The table below lists the Fermi velocity, transverse speed of sound and Young's modulus of 8 crystals of the Cu3Au type. All values were calculated with rev-vdW-DF2 in CP2K.

```
crystal,mean Fermi velocity (×10⁵ m/s),transverse speed of sound (km/s),Young's modulus (GPa)
LuIn3,7.95,1.65,64.0
Ag3Au,10.79,1.61,88.3
LuGa3,8.09,2.10,97.4
Ag3Pt,8.87,1.73,103.8
Al3Rh,6.28,2.86,116.7
Pd3Pb,2.30,1.91,123.0
LaPd3,7.45,2.20,128.4
GaIr3,2.92,2.16,236.6
```

In most cases, a higher Fermi velocity goes together with a lower Young's modulus. Compare Ag3Pt and LuIn3: the Fermi velocity is higher for Ag3Pt (8.87 ×10⁵ m/s as opposed to 7.95 ×10⁵ m/s), yet the Young's modulus of Ag3Pt is higher, at 103.8 GPa against 64.0 GPa. At the upper end of the Young's modulus values is GaIr3, with 236.6 GPa. At the lower end is LuIn3, with 64.0 GPa.